Surface energy and density of states near the Fermi level of films with (010) faces from calculation

I ran PBEsol calculations in VASP for 8 films with (010) faces, and the table gives the surface energy and density of states near the Fermi level that came out of them.

| crystal | crystal structure | film | surface energy (J/m²) | DOS within 0.2 eV of the Fermi level (states/eV per atom) |
|---|---|---|---|---|
| Ti3CN2(010) | Cmmm | 6.4 Å | 1.673 | 0.268 |
| Zr3Hf2C2N3(010) | Immm | 4.6 Å | 1.854 | 0.327 |
| HfTa2V2C5(010) | Immm | 4.4 Å | 1.816 | 0.370 |
| NiCu5(010) | Cmmm | 21.2 Å | 1.779 | 0.396 |
| Al3Ir(010) | C2/m | 7.3 Å | 1.710 | 0.431 |
| HfTiSi2(010) | Pmn2_1 | 13.3 Å | 2.845 | 0.509 |
| WMoSi4(010) | P2_1/m | 4.5 Å | 2.455 | 0.651 |
| Fe5Ni(010) | Cmmm | 7.8 Å | 2.702 | 1.070 |

As a tendency, the density of states near the Fermi level and the surface energy rise together in this table. Al3Ir(010) and Zr3Hf2C2N3(010) go against this: with 0.431 states/eV per atom against 0.327 states/eV per atom, Al3Ir(010) has the higher density of states near the Fermi level, while its surface energy (1.710 J/m²) is lower than that of Zr3Hf2C2N3(010) (1.854 J/m²). Of all the crystals here, Fe5Ni(010) has the highest density of states near the Fermi level (1.070 states/eV per atom), while Ti3CN2(010) has the lowest (0.268 states/eV per atom). The mean density of states near the Fermi level is 0.322 states/eV per atom for the 3 crystals that contain carbon and 0.611 states/eV per atom for all other crystals here.